## Crystals of space group I4/mcm and their calculated band gaps

For 11 crystals of space group I4/mcm, the band gaps given here were obtained from G0W0@PBE calculations carried out with VASP 6.6.1. The geometries were taken from an earlier relaxation with PBEsol. The mean atomic mass needs no calculation of the crystal and is obtained from the formula alone.

```
crystal  band gap (eV)  mean atomic mass (u)
BaTe2             0.97                   131
AlTlSe2           1.10                    97
KInTe2            1.73                   102
SrS2              2.68                    51
NaGaSe2           2.71                    63
SrTiO3            3.47                    37
NaGaS2            4.00                    39
LaAlO3            4.88                    43
YAlO3             5.52                    33
KHF2             11.24                    20
NaHF2            11.39                    15
```

In general, a higher mean atomic mass goes along with a smaller band gap in this set. The tendency does not hold for every pair. LaAlO3 has the higher mean atomic mass (43 u against 37 u for SrTiO3), yet its band gap of 4.88 eV is larger than that of SrTiO3, at 3.47 eV. Among the entries, NaHF2 has the largest band gap at 11.39 eV, while BaTe2 has the smallest, at 0.97 eV.